## Crystals of the Cu3Au type: lattice parameter a and density

For 6 crystals of the Cu3Au type, the lattice parameter a and density below were calculated with PBE in VASP 6.6.1. Unlike the other columns, the mean atomic mass follows directly from the formula.

```
crystal  a (Å)  mean atomic mass (u)  density (g/cm³)
AgO3      3.44                    39              6.4
Ta3Ag     4.16                   163             15.0
CrW3      3.96                   151             16.2
AlOs3     3.87                   149             17.2
Sc3Be     4.31                    36              3.0
Ni3O      3.48                    48              7.5
```

Lattice parameter a and mean atomic mass show no clear relation in this table. The lattice parameter a ranges from 3.44 Å for AgO3 to 4.31 Å for Sc3Be.